Volume per atom and formation energy for crystals of space group Pm

The values in the table are not measured but calculated: volume per atom and formation energy for 9 crystals of space group Pm, obtained with rev-vdW-DF2 in VASP. Unlike the other columns, the mean atomic mass comes straight from the formula and not from the calculations.

```
crystal	volume per atom (Å³)	formation energy (eV/atom)	mean atomic mass (u)
BiSb3Te6	33.692	-0.143	134.0
TiSn3Se7S	24.734	-0.532	82.4
W3MoTe6Se2	24.524	-0.186	130.9
Ge3PbSe3S	24.106	-0.338	86.8
Zn3SnTe2Se2	24.075	-0.307	91.0
TaSnSeS3	23.051	-0.735	79.1
W4As4I3Br	22.566	0.082	124.6
PtMo3Te3Se4S	22.545	-0.420	101.1
B2PN	12.346	-0.282	16.7
```

The highest formation energy in the table is that of W4As4I3Br, at 0.082 eV/atom. At the other end stands TaSnSeS3, with −0.735 eV/atom. On the whole, a higher formation energy goes with a higher mean atomic mass in this table.

A case that runs against it is B2PN, whose formation energy of −0.282 eV/atom exceeds the −0.420 eV/atom of PtMo3Te3Se4S, while its mean atomic mass of 16.7 u is lower than the value for PtMo3Te3Se4S, 101.1 u. A mean formation energy of −0.506 eV/atom is found for the 4 crystals that contain sulfur, and one of −0.167 eV/atom for the rest.